# Maximum atomic spin moment, formation energy and degree of spin polarisation near the Fermi level for crystals that contain palladium

The table below covers 9 crystals that contain palladium. For each one it gives the maximum atomic spin moment, formation energy and degree of spin polarisation near the Fermi level as I computed them with PBEsol in VASP.

\begin{tabular}{lrrrr}
\hline
crystal & structure & max. spin moment of an atom (μB) & formation energy (eV/atom) & degree of spin polarisation (\%) \\
\hline
Mn2Ni5Pd & Pmmm & 3.212 & -0.0799 & 8 \\
Mn2CoPdGe2 & P-6m2 & 2.851 & -0.1896 & 16 \\
Mn2FePd4Pt & Pmm2 & 3.838 & -0.1538 & 27 \\
Ni3Pd2Pt3 & P4mm & 0.759 & -0.0048 & 46 \\
Fe2Ni3PdPt2 & Pmm2 & 3.052 & -0.1211 & 56 \\
Fe5Co3Pd2 & P4/mmm & 2.977 & -0.0070 & 65 \\
FeCo2Pd & Pmmm & 2.598 & 0.0672 & 67 \\
CoNiPd & P3m1 & 1.819 & 0.0811 & 72 \\
FeCoPd & Imm2 & 2.754 & 0.0637 & 74 \\
\hline
\end{tabular}

Of all the entries, CoNiPd comes out with the highest formation energy (0.0811 eV/atom), while the lowest formation energy belongs to Mn2CoPdGe2 (-0.1896 eV/atom). The formation energy and the degree of spin polarisation near the Fermi level follow each other fairly well: a higher formation energy mostly means a higher degree of spin polarisation near the Fermi level, with some exceptions. One case that doesn't fit is Mn2Ni5Pd compared with Mn2FePd4Pt. The formation energy of Mn2Ni5Pd is -0.0799 eV/atom and that of Mn2FePd4Pt is -0.1538 eV/atom, but the degree of spin polarisation near the Fermi level of Mn2Ni5Pd (8 %) is lower than the 27 % of Mn2FePd4Pt. Taking only the 3 crystals that contain manganese, the average formation energy is -0.1411 eV/atom. The remaining crystals average 0.0132 eV/atom.